Crystals that contain tin: calculated minimum direct gaps

Using Quantum ESPRESSO with PBE, we obtained the minimum direct gaps of 15 crystals that contain tin, listed below. The mean atomic mass is not a calculated result but follows directly from the formula.

```json
[
  {"crystal": "SnPb4Se5 (R-3m)", "minimum direct gap (eV)": 0.237, "mean atomic mass (u)": 134.24},
  {"crystal": "SnPbTeS (Cm)", "minimum direct gap (eV)": 0.376, "mean atomic mass (u)": 121.39},
  {"crystal": "GeSnTeSe (R3m)", "minimum direct gap (eV)": 0.415, "mean atomic mass (u)": 99.48},
  {"crystal": "HfSnTe4 (I-4)", "minimum direct gap (eV)": 0.578, "mean atomic mass (u)": 134.60},
  {"crystal": "GeSn3O8 (P2/m)", "minimum direct gap (eV)": 0.625, "mean atomic mass (u)": 46.40},
  {"crystal": "Si6GeSn (Cm)", "minimum direct gap (eV)": 0.642, "mean atomic mass (u)": 44.98},
  {"crystal": "MgSnO2 (R3m)", "minimum direct gap (eV)": 0.644, "mean atomic mass (u)": 43.75},
  {"crystal": "Si3GeSnPbN8 (Pm)", "minimum direct gap (eV)": 1.123, "mean atomic mass (u)": 42.49},
  {"crystal": "Mg6ZnSnSe8 (C2/m)", "minimum direct gap (eV)": 1.437, "mean atomic mass (u)": 60.11},
  {"crystal": "GeSnN2 (Ima2)", "minimum direct gap (eV)": 1.544, "mean atomic mass (u)": 54.84},
  {"crystal": "Mg2Sn3O8 (P6_3mc)", "minimum direct gap (eV)": 1.957, "mean atomic mass (u)": 40.98},
  {"crystal": "Ba2SnO4 (I4/mmm)", "minimum direct gap (eV)": 2.713, "mean atomic mass (u)": 65.34},
  {"crystal": "La2SnPbO6 (R-3)", "minimum direct gap (eV)": 2.982, "mean atomic mass (u)": 69.97},
  {"crystal": "TiSi2SnO8 (P3)", "minimum direct gap (eV)": 3.477, "mean atomic mass (u)": 29.23},
  {"crystal": "SnPO3 (P2_1/c)", "minimum direct gap (eV)": 3.943, "mean atomic mass (u)": 39.54}
]
```

The minimum direct gap ranges from 0.237 eV for SnPb4Se5 to 3.943 eV for SnPO3. The mean atomic mass and the minimum direct gap broadly move in opposite directions: where the mean atomic mass is higher, the minimum direct gap is mostly smaller. For La2SnPbO6 and MgSnO2 the pattern is reversed: La2SnPbO6 leads in mean atomic mass (69.97 u against 43.75 u), yet its minimum direct gap is larger (2.982 eV against 0.644 eV). The 7 crystals that contain oxygen have a mean minimum direct gap of 2.334 eV, compared with 0.794 eV for the rest.